**Distance to the site's neighbours and maximum gap near the Fermi level across point defects in crystals that contain sulfur**

So what we're looking at is distance to the site's neighbours and maximum gap near the Fermi level for 19 point defects in crystals that contain sulfur, all calculated with PBEsol in GPAW 26.7.0.

```
crystal     crystal structure                                         defect  mean distance to neighbours (Å)  max. gap near the Fermi level (eV)
Ge3TeSeS                 P3m1                     Bi-doped, cell of 24 atoms                            2.774                                0.22
Ge6TeSe2S3               P3m1                                       5.56% Al                            2.649                                0.25
AlGaIn2S6                  R3                     Pb-doped, cell of 30 atoms                            2.766                                0.26
Ga2Cu2SeS3                 C2                                         25% Pd                            2.380                                0.31
Zn4TeSeS2                Pmm2  25% Cl, −3% biaxial strain in the (010) plane                            2.558                                0.45
HfSn2SeS5                   –                                   10% P, sheet                            2.582                                0.52
RhSbS                   P2_13                                       12.5% Cl                            2.553                                0.63
BiSbTe2S                    –                                 12.5% P, sheet                            2.664                                0.69
WMoTe2S2                    –                                   25% V, sheet                            2.489                                0.86
CdS               zinc blende                      I-doped, cell of 32 atoms                            2.958                                0.96
GaIn3Se3S                   –                                8.33% Pb, sheet                            2.816                                1.09
Al4Te2SeS                   –               I-doped, sheet, cell of 32 atoms                            2.892                                1.09
HfS2                        –              Br-doped, sheet, cell of 36 atoms                            2.804                                1.11
WSeS                        –                                8.33% Bi, sheet                            2.865                                1.45
RbLiS                  P4/nmm                     Sb-doped, cell of 24 atoms                            2.829                                1.83
ZnS                    P6_3mc                     Cd-doped, cell of 32 atoms                            2.468                                1.99
Ga2CdS4                   I-4                                         10% Si                            2.167                                2.09
Al2CdS4                   I-4                                         25% Si                            2.148                                2.15
Li2S             antifluorite                                       12.5% Cl                            2.624                                2.85
```

If you try to match distance to the site's neighbours against maximum gap near the Fermi level, nothing systematic comes out here. Compare WMoTe2S2 with 25% V and Cd-doped ZnS. Their distance to the site's neighbours is nearly the same, 2.489 Å and 2.468 Å, but their maximum gap near the Fermi level differs clearly, 0.86 eV against 1.99 eV. Averaged over the 3 crystals that contain cadmium, the distance to the site's neighbours is 2.424 Å, while the others come to 2.670 Å. For distance to the site's neighbours, the two ends are I-doped CdS at 2.958 Å and Al2CdS4 with 25% Si at 2.148 Å.